I computed the bulk modulus and elastic constant C44 for 7 crystals of space group R3m that contain sulfur with PET-MAD-S 1.6+D3(BJ), using UPET 0.3.1, and collect the results in the following table.

\begin{tabular}{lrr}
\hline
crystal & bulk modulus (GPa) & C44 (GPa) \\
\hline
Cd7Se2S5 & 58.9 & 12.36 \\
Mg5Se2S3 & 54.6 & 15.62 \\
Mg7Se3S4 & 54.2 & 16.12 \\
Hg5Se2S3 & 52.8 & 10.04 \\
LiGaTeS & 36.5 & 10.49 \\
NaGaTeS & 28.8 & 1.87 \\
KGaTeS & 28.2 & 18.63 \\
\hline
\end{tabular}

I find the highest elastic constant C44 for KGaTeS (18.63 GPa) and the lowest for NaGaTeS (1.87 GPa). In this table I find no clear relation between the bulk modulus and the elastic constant C44. In the series LiGaTeS 10.49 GPa, NaGaTeS 1.87 GPa, KGaTeS 18.63 GPa, one element moves down its group, but the elastic constant C44 does not change in one direction.